## Table of distance to the site's neighbours and change in volume per atom for point defects in crystals that contain sulfur

The following table gives distance to the site's neighbours and change in volume per atom for 11 point defects in crystals that contain sulfur, as calculated by VASP at the PBE+D3(BJ) level.

| crystal | crystal structure | defect | mean distance to neighbours (Å) | change in volume (%) |
|---|---|---|---|---|
| WS2 | P6_3/mmc | 25% N, +3% biaxial strain in the (0001) plane | 2.0831 | −5.70 |
| VMoSe2S2 | P-6m2 | Sc-doped, +2.4% biaxial strain in the (0001) plane, cell of 24 atoms | 2.5041 | −1.71 |
| NbW2MoS8 | Cm | 12.5% P | 2.4196 | −1.30 |
| Al4TeSe2S | P3m1 | Si-doped, +0.75% biaxial strain in the (0001) plane, cell of 32 atoms | 2.4328 | −0.62 |
| Sb4Se3S3 | Pmc2_1 | As-doped, cell of 40 atoms | 2.9302 | −0.61 |
| TiS3 | P2_1/m | 4.17% Cl, +0.75% biaxial strain in the (001) plane | 2.5131 | −0.20 |
| GaInS2 | R3m | Cd-doped, cell of 28 atoms | 2.6167 | 0.56 |
| WSeS | P3m1 | 16.7% Bi | 2.9510 | 2.20 |
| VWS4 | P-6m2 | Ga-doped, cell of 24 atoms | 2.4382 | 2.30 |
| Sn3Se2S4 | P-3m1 | 25% I | 3.0914 | 2.47 |
| PtSeS | P3m1 | 20% Bi | 2.7582 | 2.49 |

Change in volume per atom ranges from −5.70 % for WS2 with 25% N to 2.49 % for PtSeS with 20% Bi. A larger distance to the site's neighbours mostly goes with a larger change in volume per atom. As-doped Sb4Se3S3 and Ga-doped VWS4 do not follow this tendency. The distance to the site's neighbours of As-doped Sb4Se3S3 is larger (2.9302 Å vs. 2.4382 Å), yet its change in volume per atom is smaller than that of Ga-doped VWS4 (−0.61 % vs. 2.30 %). With distance to the site's neighbours values of 2.4196 Å and 2.4382 Å, NbW2MoS8 with 12.5% P and Ga-doped VWS4 are close in distance to the site's neighbours. Their change in volume per atom differs clearly: −1.30 % against 2.30 %.